Calculated maximum shift of a host atom, defect formation energy and outward shift of the neighbours of point defects in crystals that contain aluminium

The table below lists the maximum shift of a host atom, defect formation energy and outward shift of the neighbours of 18 point defects in crystals that contain aluminium, which we calculate with PET-OMat-S in UPET 0.3.1.

| crystal | crystal structure | defect | max. shift of a host atom (Å) | defect formation energy (eV) | mean outward shift of neighbours (Å) |
|---|---|---|---|---|---|
| Al10WMo | P312 | Mo-on-Al antisite (site 5 of 5), cell of 36 atoms | 0.031 | 1.03 | -0.016 |
| Al2SbAs | C222 | Sb-on-As antisite (site 2 of 2), cell of 24 atoms | 0.141 | 0.80 | 0.136 |
| AlGaIn3Sb5 | R3m | Ga-on-Sb antisite (site 4 of 5), cell of 40 atoms | 0.195 | 1.13 | -0.165 |
| AlGaAg2Se4 | I-4 | Se vacancy, cell of 39 atoms | 0.838 | 2.62 | 0.046 |
| AlN | P6_3/mmc | N vacancy, cell of 47 atoms | 0.134 | 1.54 | 0.004 |
| Al7Cu | C2/m | Al vacancy (site 2 of 4), cell of 31 atoms | 0.136 | 0.48 | -0.043 |
| AlB3As2P2 | R3m | Al-on-As antisite (4-fold site), cell of 32 atoms | 0.074 | 1.84 | 0.069 |
| AlInO3 | C2/m | Al vacancy, cell of 29 atoms | 0.338 | 12.05 | 0.179 |
| Sc2AlGaN4 | P4/mmm | Al-on-Ga antisite, cell of 32 atoms | 0.065 | -2.03 | -0.059 |
| Al2Ga2AsN3 | P3m1 | As vacancy, cell of 31 atoms | 0.321 | -1.29 | -0.234 |
| TbAl4 | Imma | Al vacancy (6-fold site), cell of 29 atoms | 0.107 | 1.19 | -0.102 |
| AlGaInN3 | Cm | Ga vacancy (site 2 of 2), cell of 35 atoms | 0.269 | 7.17 | 0.215 |
| Al2Ga4As5N | Pm | As-on-Ga antisite (site 1 of 4), cell of 24 atoms | 0.288 | 1.55 | 0.090 |
| YSc2AlN4 | P2 | Y vacancy (site 1 of 2), cell of 31 atoms | 0.223 | 8.15 | 0.095 |
| ZrHfAl4C5 | R3m | Al vacancy (site 1 of 4), cell of 32 atoms | 0.146 | 5.18 | 0.141 |
| AlIn2AsP2 | P3m1 | P-on-In antisite (next to 3 As and 1 P), cell of 24 atoms | 0.124 | 1.68 | -0.109 |
| Al2Ga3InP6 | Pmm2 | Ga-on-P antisite (site 1 of 6), cell of 24 atoms | 0.191 | 2.51 | 0.094 |
| Al4GaInN6 | P3m1 | In-on-Al antisite (site 1 of 4), cell of 36 atoms | 0.211 | 3.16 | 0.208 |

The Al vacancy in AlInO3 has the highest defect formation energy in the table, 12.05 eV, and the Al-on-Ga antisite in Sc2AlGaN4 has the lowest, -2.03 eV. The table shows a general tendency for the outward shift of the neighbours to increase along with the defect formation energy, although not in every case. The P-on-In antisite in AlIn2AsP2 and the Sb-on-As antisite in Al2SbAs go against this tendency: the P-on-In antisite in AlIn2AsP2 has the higher defect formation energy (1.68 eV against 0.80 eV), yet its outward shift of the neighbours is smaller (-0.109 Å against 0.136 Å). The defects are neutral, and their energies refer to atoms exchanged with the pure elements.